### Calculated minimum direct gaps for crystals that contain sulfur

We calculated minimum direct gaps for 8 crystals that contain sulfur with HSE06, running VASP 6.6.1. The values follow. Before these calculations, all structures had been relaxed with PBE. Unlike the other columns, mean atomic mass is taken from the formula, not calculated.

| crystal | minimum direct gap (eV) | mean atomic mass (u) |
|---|---|---|
| HgPbTeS (P3m1) | 0.737 | 141.86 |
| Tl2SnAs2S6 (P-3) | 1.875 | 79.06 |
| GaAgSeS (I2_12_12_1) | 1.625 | 72.16 |
| NaLi4Ag3S4 (P-43m) | 2.138 | 41.88 |
| Na2LiSc3S6 (P2/m) | 0.974 | 31.68 |
| NaS (P-62m) | 2.864 | 27.52 |
| NaCuH2S2 (Pccm) | 2.984 | 25.45 |
| Li5CuSO2 (P4/mmm) | 3.822 | 18.03 |

Broadly, minimum direct gap falls as mean atomic mass rises. Tl2SnAs2S6 and Na2LiSc3S6 go against this tendency. The mean atomic mass of Tl2SnAs2S6 is 79.06 u and that of Na2LiSc3S6 is 31.68 u, but the minimum direct gap of Tl2SnAs2S6, 1.875 eV, is larger than that of Na2LiSc3S6, 0.974 eV. The minimum direct gap is largest for Li5CuSO2 and smallest for HgPbTeS.